The following table holds 14 films with (001) faces together with their mean nearest-neighbour distance and surface energy, all calculated by me with PBEsol in the unnamed plane-wave code.

```
crystal          crystal structure    film  mean nearest-neighbour distance (Å)  surface energy (J/m²)
TaW6(001)                     C2/m  14.0 Å                                 2.67                   4.10
NiB(001)                      Cmcm   7.4 Å                                 1.92                   2.84
Zr2Cu(001)                  I4/mmm  22.1 Å                                 2.80                   2.31
CoRuSi2(001)                  P2_1   9.1 Å                                 2.32                   2.10
Ti6Al5Ga(001)                 C2/m   5.9 Å                                 2.77                   1.90
PaC2(001)                   I4/mmm   9.1 Å                                 1.67                   1.72
Al4Ni3(001)                   C2/m  13.6 Å                                 2.38                   1.63
YP5(001)                    P2_1/m  15.5 Å                                 2.29                   1.49
NiPdSiGe(001)               P2_1/m   6.0 Å                                 2.34                   1.49
NbPSe(001)                    Immm   6.2 Å                                 2.49                   1.24
SrSi2(001)                  P4_332   9.7 Å                                 2.63                   0.96
LuS(001)                 rock salt  13.3 Å                                 2.60                   0.66
PtBi2(001)                    Pa-3  10.1 Å                                 2.72                   0.61
Na2LiNi3O6(001)                P-1   6.2 Å                                 1.97                   0.50
```

No clear tendency links the mean nearest-neighbour distance to the surface energy among these crystals. The mean nearest-neighbour distance ranges from 1.67 Å for PaC2(001) up to 2.80 Å for Zr2Cu(001).